Listed below are the ionisation energy and band gap of 6 films that contain mercury. All values were obtained from calculations with HSEsol in VASP 6.6.1. The geometries were taken from an earlier relaxation with r2SCAN.

```
crystal            crystal structure    film  ionisation energy (eV)  band gap (eV)
HgCdTe2(11-20)                  P3m1   4.6 Å                    5.93           2.58
Cd2HgTeS2(11-20)                P3m1   4.3 Å                    6.23           2.57
ZnHgTeSe(11-20)                  R3m   4.3 Å                    6.00           2.38
Cd2Hg3Te3Se2(010)                 Cm   9.2 Å                    5.77           1.53
KHgAs(11-20)                P6_3/mmc   9.0 Å                    4.33           1.41
Ag2HgSiTe4(100)                I-42m  15.7 Å                    5.89           1.18
```

The lowest ionisation energy is obtained for KHgAs(11-20), with 4.33 eV, and the highest for Cd2HgTeS2(11-20), with 6.23 eV. For most entries, a larger band gap is accompanied by a higher ionisation energy. HgCdTe2(11-20) and Cd2HgTeS2(11-20) run against this tendency. Although HgCdTe2(11-20) has the larger band gap (2.58 eV, compared with 2.57 eV for Cd2HgTeS2(11-20)), its ionisation energy of 5.93 eV is lower than the 6.23 eV of Cd2HgTeS2(11-20).